What follows is a table of 11 crystals that contain germanium with their minimum direct gap and effective electron mass, each value calculated with PBE in SIESTA.

```json
[
  {"crystal": "ZnAg2GeS4", "structure": "I-42m", "minimum direct gap (eV)": 0.463, "electron mass (mₑ)": 0.11},
  {"crystal": "CsGeI3", "structure": "P4/mbm", "minimum direct gap (eV)": 0.635, "electron mass (mₑ)": 0.12},
  {"crystal": "SiGeSn2O8", "structure": "Cmmm", "minimum direct gap (eV)": 0.554, "electron mass (mₑ)": 0.17},
  {"crystal": "In2GeSnO7", "structure": "Cm", "minimum direct gap (eV)": 1.285, "electron mass (mₑ)": 0.20},
  {"crystal": "SiGe2SnO8", "structure": "Pmmm", "minimum direct gap (eV)": 0.945, "electron mass (mₑ)": 0.21},
  {"crystal": "MgGeN2", "structure": "R-3m", "minimum direct gap (eV)": 2.386, "electron mass (mₑ)": 0.38},
  {"crystal": "Li2Ge2O5", "structure": "Ccc2", "minimum direct gap (eV)": 3.079, "electron mass (mₑ)": 0.52},
  {"crystal": "Hf2SiGeO8", "structure": "Cmm2", "minimum direct gap (eV)": 2.441, "electron mass (mₑ)": 0.52},
  {"crystal": "HfNiGe", "structure": "half-Heusler", "minimum direct gap (eV)": 1.314, "electron mass (mₑ)": 0.65},
  {"crystal": "ZrTi2GeO8", "structure": "Imm2", "minimum direct gap (eV)": 1.317, "electron mass (mₑ)": 0.80},
  {"crystal": "Si2GeSn3S12", "structure": "P1", "minimum direct gap (eV)": 1.485, "electron mass (mₑ)": 1.03}
]
```

The minimum direct gap follows the effective electron mass fairly well, in the sense that crystals whose effective electron mass is larger mostly have a larger minimum direct gap too. HfNiGe and MgGeN2 go against the trend. With an effective electron mass of 0.65 mₑ, HfNiGe lies above MgGeN2 at 0.38 mₑ, while its minimum direct gap is smaller, at 1.314 eV against 2.386 eV. Si2GeSn3S12 comes out with the largest effective electron mass in the table (1.03 mₑ), and ZnAg2GeS4 with the smallest effective electron mass (0.11 mₑ).